**Point defects in crystals that contain germanium: maximum atomic spin moment, distance to the site's neighbours and maximum gap near the Fermi level**

For 7 point defects in crystals that contain germanium I ran HSE06 calculations in the unnamed code. The table shows the resulting maximum atomic spin moment, distance to the site's neighbours and maximum gap near the Fermi level.

| crystal | crystal structure | defect | max. spin moment of an atom (μB) | mean distance to neighbours (Å) | max. gap near the Fermi level (eV) |
|---|---|---|---|---|---|
| GeS2 | I-42d | Br-doped, cell of 48 atoms | 0.12 | 2.50 | 2.0 |
| CaGe2O5 | Pbam | P-doped, cell of 32 atoms | 0.43 | 2.22 | 1.8 |
| GeTe | R3m | Re-doped, cell of 54 atoms | 0.74 | 2.77 | 0.5 |
| CdCu2GeS4 | Pmn2_1 | Br-doped, cell of 32 atoms | 0.22 | 2.66 | 0.7 |
| GeO2 | P3_121 | 16.7% Ni | 2.18 | 1.78 | 1.3 |
| Sc2Ge2O7 | C2/m | P-doped, cell of 33 atoms | 0.39 | 2.15 | 2.1 |
| ZnCu2GeS4 | I-42m | 3.12% Cl | 0.23 | 2.54 | 0.9 |

I see a tendency for a larger distance to the site's neighbours to come with a smaller maximum gap near the Fermi level, with a few entries that don't follow it. One case that doesn't fit is Br-doped GeS2 compared with GeO2 with 16.7% Ni. The distance to the site's neighbours of Br-doped GeS2 is 2.50 Å and that of GeO2 with 16.7% Ni is 1.78 Å, but the maximum gap near the Fermi level of Br-doped GeS2 (2.0 eV) is larger than the 1.3 eV of GeO2 with 16.7% Ni.